The table below gives the calculated band gap and electron affinity of 9 sheets that contain selenium, obtained with PBE+D3(BJ) in GPAW.

\begin{tabular}{lrrr}
\hline
crystal & form & band gap (eV) & electron affinity (eV) \\
\hline
TiSn3Se8 & 2 layers & 0.17 & 5.778 \\
Hf4Se3S5 & 3 layers & 0.72 & 5.158 \\
ZrHf2Se2S4 & single layer & 0.80 & 5.124 \\
Bi2Se3 & parallel, Se over Se & 0.66 & 4.999 \\
HfPt3Se8 & single layer & 0.63 & 4.593 \\
PtSe2 & parallel, Se over a deeper Se & 0.20 & 4.585 \\
InSe & parallel, Se over Se & 1.27 & 4.479 \\
WMo2Se6 & single layer & 1.55 & 3.668 \\
WSe2 & turned 180°, Se over a hollow & 1.37 & 3.600 \\
\hline
\end{tabular}

Of these crystals, TiSn3Se8 has the largest electron affinity, at 5.778 eV, whilst WSe2 has the smallest electron affinity, at 3.600 eV. Crystals with a larger band gap tend to have a smaller electron affinity. Not every pair fits. Hf4Se3S5 has a band gap of 0.72 eV and PtSe2 one of 0.20 eV, yet the electron affinity of Hf4Se3S5 (5.158 eV) is larger than that of PtSe2 (4.585 eV).